**Computed shear modulus, bulk modulus and minimum optical phonon frequency of crystals of two elements**

All values in the table come from SevenNet-l3i5 calculations in SevenNet, and they cover the shear modulus, bulk modulus and minimum optical phonon frequency of 11 crystals of two elements.

```
crystal               shear modulus (GPa)  bulk modulus (GPa)  min. optical phonon at Γ (cm⁻¹)
TaW6 (Fmmm)                         77.70              292.53                             35.3
Cu3Ru2 (R-3m)                       48.81              173.96                             43.9
Ca3Ga (Fm-3m)                        3.35               25.75                             23.2
Ni2Si (antifluorite)                48.88              151.00                            209.6
ZrHf (WC type)                      23.35               98.01                             64.4
Co2Cu3 (R-3m)                       47.96              184.09                             55.8
Fe4Ni3 (Immm)                       47.95              152.67                             76.0
NiSi2 (fluorite)                    17.16              155.04                            262.8
Fe5Pd (P-6m2)                       50.82              163.76                             43.5
Si7Ge3 (Cm)                         43.06               83.91                             83.7
Ni3Pd2 (C2/m)                       54.60              183.76                            104.8
```

Looking at bulk modulus, TaW6 comes out highest at 292.53 GPa and Ca3Ga lowest at 25.75 GPa. There is a tendency for a higher bulk modulus to come with a higher shear modulus.

Against this, Co2Cu3 has a higher bulk modulus than Fe5Pd (184.09 GPa against 163.76 GPa), while its shear modulus is lower: 47.96 GPa against 50.82 GPa. Another case is NiSi2, which has a higher bulk modulus than Ni2Si (155.04 GPa vs. 151.00 GPa) and still ends up with a lower shear modulus: 17.16 GPa, compared with 48.88 GPa for Ni2Si. Fe4Ni3 and NiSi2 have nearly the same bulk modulus (152.67 GPa and 155.04 GPa), but clearly different values of the shear modulus: 47.95 GPa against 17.16 GPa.